Computed longitudinal speed of sound and transverse speed of sound for crystals with the Heusler structure that contain rhodium

Take 10 crystals with the Heusler structure that contain rhodium. Their longitudinal speed of sound and transverse speed of sound, as listed below, were obtained from PBEsol calculations in VASP.

| crystal | longitudinal speed of sound (km/s) | transverse speed of sound (km/s) |
|---|---|---|
| Al2RhRu | 6.89 | 3.95 |
| LiAl2Rh | 6.50 | 3.56 |
| TiMnRh2 | 5.87 | 3.00 |
| Ga2RhRu | 5.84 | 3.15 |
| Fe2CoRh | 5.78 | 2.85 |
| MnFeRh2 | 5.74 | 3.10 |
| Zn2RhRu | 5.34 | 2.61 |
| LiSc2Rh | 5.31 | 2.61 |
| LuMnRh2 | 4.53 | 2.24 |
| LiIn2Rh | 4.36 | 2.23 |

- Al2RhRu has the highest transverse speed of sound here, 3.95 km/s. LiIn2Rh has the lowest, 2.23 km/s.
- Now compare the transverse speed of sound with the longitudinal speed of sound. Crystals whose transverse speed of sound is higher mostly have a higher longitudinal speed of sound too. This is a tendency, not a strict rule.
- Ga2RhRu and TiMnRh2 break the pattern. The transverse speed of sound of Ga2RhRu is higher: 3.15 km/s against 3.00 km/s. But its longitudinal speed of sound is lower: 5.84 km/s against 5.87 km/s.